For 9 crystals of three elements, the table gives the formation energy, volume per atom and density as we calculate them with PBEsol, using VASP 6.6.1. The mean atomic mass does not come from the calculations: it follows from the formula.

```
crystal   structure  formation energy (eV/atom)  mean atomic mass (u)  volume per atom (Å³)  density (g/cm³)
ScAl3Ir4      Im-3m                      -0.959                111.85                  14.0            13.23
TaSO         Pmn2_1                      -1.678                 76.34                  15.3             8.30
Si2Sn2C         R3m                       0.639                 61.12                  21.1             4.81
CaZn3Cu2     P6/mmm                      -0.213                 60.55                  15.9             6.33
Cd2SnO4        Pbam                      -1.412                 58.22                  12.7             7.59
TiMoSi        P-62m                      -0.626                 57.30                  14.7             6.45
ZrSi5Ge6       P3m1                       0.122                 55.62                  22.3             4.14
Sc2ZnSi      P4/mmm                      -0.505                 45.84                  17.6             4.33
Al2CO           R3m                      -1.105                 20.49                  11.4             2.99
```

Of all entries, Si2Sn2C shows the highest formation energy (0.639 eV/atom) and TaSO the lowest formation energy (-1.678 eV/atom). We see volume per atom and formation energy move together in most rows: a crystal with a larger volume per atom usually has a higher formation energy. TaSO and ScAl3Ir4 go against this tendency: TaSO has the larger volume per atom (15.3 Å³ against 14.0 Å³), yet its formation energy is lower, -1.678 eV/atom against -0.959 eV/atom. We split the table into the 3 crystals that contain oxygen and the others. The mean formation energy is -1.398 eV/atom for the first group and -0.257 eV/atom for the second.